Calculated mean nearest-neighbour distance and net spin moment per atom of films that contain nickel

We report calculated mean nearest-neighbour distance and net spin moment per atom for 9 films that contain nickel. Calculations used PBEsol in GPAW.

```
crystal	crystal structure	film	mean nearest-neighbour distance (Å)	net moment per atom (μB)
Tl2NiSnTe4(100)	I-42m	4.2 Å	2.75	0.252
TiAl6Ni(010)	C2/m	3.9 Å	2.49	0.139
Ni2Cu3(111)	–	10 Å, Ni at the surface	2.48	0.105
MnNi(110)	CsCl type	16.3 Å	2.46	2.155
Fe2Ni3(111)	–	10 Å, Fe at the surface	2.45	1.362
CeNi2Ge2(100)	I4/mmm	6.1 Å	2.44	0.102
VNiSi(110)	half-Heusler	5.7 Å	2.30	0.091
FeNiF4(010)	Cmmm	6.7 Å	2.01	1.000
NiWO4(001)	P2/c	4.9 Å	1.80	0.333
```

The net spin moment per atom of MnNi(110), 2.155 μB, is the maximum of the set. The minimum, 0.091 μB, belongs to VNiSi(110). Net spin moment per atom and mean nearest-neighbour distance show no systematic correlation here.